## Calculated entropy at 298 K and lattice parameter a of crystals with the half-Heusler structure

I have now computed entropy at 298 K and lattice parameter a for 7 crystals with the half-Heusler structure with r2SCAN, running VASP 6.6.1, and the results are collected in the following table.

| crystal | entropy at 298 K (J/(K·mol of atoms)) | a (Å) |
|---|---|---|
| CoPtSi | 26.79 | 5.467 |
| PtRhSi | 28.26 | 5.624 |
| PtIrSi | 29.37 | 5.643 |
| PdPtSi | 31.52 | 5.694 |
| InNiSn | 38.19 | 6.169 |
| InNiSb | 39.45 | 6.223 |
| InNiBi | 43.95 | 6.384 |

The order by lattice parameter a matches the order by entropy at 298 K exactly for all crystals in the table. Among the crystals that contain indium, 3 in all, the entropy at 298 K averages 40.53 J/(K·mol of atoms), against 28.98 J/(K·mol of atoms) for the others. The entropy at 298 K ranges from 26.79 J/(K·mol of atoms) for CoPtSi to 43.95 J/(K·mol of atoms) for InNiBi.